# Crystals of space group P6_3/mmc that contain silicon: volume per atom and formation energy

This table gathers 7 crystals of space group P6_3/mmc that contain silicon and gives the volume per atom and formation energy of each, as PBEsol predicts them in VASP 6.6.1.

| crystal | volume per atom (Å³) | formation energy (eV/atom) |
|---|---|---|
| Nb4SiC3 | 12.315 | -0.6507 |
| SiGe2 | 17.100 | 0.3438 |
| IrSiGe | 14.794 | 0.4422 |
| V2Si | 12.673 | -0.4160 |
| CoSi | 14.398 | 0.0464 |
| Re2Si | 13.857 | 0.2287 |
| Co2Si | 10.309 | -0.4701 |

Between Co2Si, at 10.309 Å³, and SiGe2, at 17.100 Å³, lie the volumes per atom of all the other crystals. Crystals with a higher formation energy mostly have a larger volume per atom as well. Compare IrSiGe with SiGe2. The formation energy is higher for IrSiGe, 0.4422 eV/atom against 0.3438 eV/atom, and still the volume per atom of IrSiGe is smaller: 14.794 Å³ against 17.100 Å³.